**Band gaps for a set of crystals of space group P-43m**

We calculated the band gaps of 9 crystals of space group P-43m. The method was HSE06@PBE, and the program was GPAW 26.7.0. Before these calculations, all structures had been relaxed with PBE. The mean atomic mass comes from the formula alone, not from the calculations.

```json
[
  {"crystal": "Cs4SnS4", "mean atomic mass (u)": 86.5, "band gap (eV)": 3.20},
  {"crystal": "Zr3HfS8", "mean atomic mass (u)": 59.1, "band gap (eV)": 2.10},
  {"crystal": "MgCd3O4", "mean atomic mass (u)": 53.2, "band gap (eV)": 1.72},
  {"crystal": "Na3LiBr4", "mean atomic mass (u)": 49.4, "band gap (eV)": 5.35},
  {"crystal": "KLi4Ag3S4", "mean atomic mass (u)": 43.2, "band gap (eV)": 1.99},
  {"crystal": "Si7Ge", "mean atomic mass (u)": 33.7, "band gap (eV)": 0.96},
  {"crystal": "GaAl3N4", "mean atomic mass (u)": 25.8, "band gap (eV)": 4.63},
  {"crystal": "B4P3N", "mean atomic mass (u)": 18.8, "band gap (eV)": 1.40},
  {"crystal": "SiC7", "mean atomic mass (u)": 14.0, "band gap (eV)": 3.74}
]
```

Of all crystals here, Na3LiBr4 has the largest band gap. Its value is 5.35 eV. The smallest band gap belongs to Si7Ge, with 0.96 eV. The band gap does not follow the mean atomic mass in any clear way here.